Poisson's ratio, net spin moment per atom and bulk modulus of crystals of three elements

The table below lists the Poisson's ratio, net spin moment per atom and bulk modulus of 8 crystals of three elements, all calculated with PBEsol in the unnamed plane-wave code.

| crystal | Poisson's ratio | net moment per atom (μB) | bulk modulus (GPa) |
|---|---|---|---|
| Ca3MnO4 (P4/mmm) | 0.24 | 0.6 | 122 |
| Ti2Co3Pt3 (R-3m) | 0.27 | 0.3 | 237 |
| Lu2Mn2O7 (Fd-3m) | 0.27 | 0.5 | 218 |
| AlFe2Sn (P-3m1) | 0.29 | 0.1 | 178 |
| Li3CrS4 (P-43m) | 0.32 | 0.1 | 12 |
| FeRu5Sn6 (C2/m) | 0.32 | 0.4 | 151 |
| TiVO4 (Pnc2) | 0.33 | 0.2 | 232 |
| MgV2O4 (spinel) | 0.37 | 0.5 | 174 |

At the top stands Ti2Co3Pt3, whose bulk modulus of 237 GPa is the highest in the table. At the other end lies Li3CrS4, at 12 GPa. No clear link between net spin moment per atom and bulk modulus emerges from these rows.